Point defects in crystals that contain iron: density of states near the Fermi level and maximum atomic spin moment

I calculated the density of states near the Fermi level and maximum atomic spin moment of 7 point defects in crystals that contain iron with PBEsol. The program used was VASP. The results are collected in the table.

```
crystal	crystal structure	defect	DOS within 0.4 eV of the Fermi level (states/eV per atom)	max. spin moment of an atom (μB)
TiFeO3	R-3	Fe interstitial, cell of 41 atoms	0.4	3.4
Fe3Ni5PdPt3	Pmmm	20% Cu	1.0	3.0
Fe2NiPt	P4/mmm	12.5% Co	0.8	2.7
Fe3Co4Ni5	Amm2	Ru-doped, cell of 24 atoms	1.0	2.7
Fe3Ag	Cu3Au type	Fe-on-Ag antisite, cell of 32 atoms	1.0	2.6
Fe3CoB4	Amm2	Mn-doped, cell of 24 atoms	0.7	1.8
LiFeP	P4/nmm	12.5% Cr	0.6	1.0
```

There is no obvious pattern linking the maximum atomic spin moment to the density of states near the Fermi level in these data. Among these crystals, the maximum atomic spin moment is largest for the Fe interstitial in TiFeO3, with 3.4 μB. It is smallest for LiFeP with 12.5% Cr, with 1.0 μB.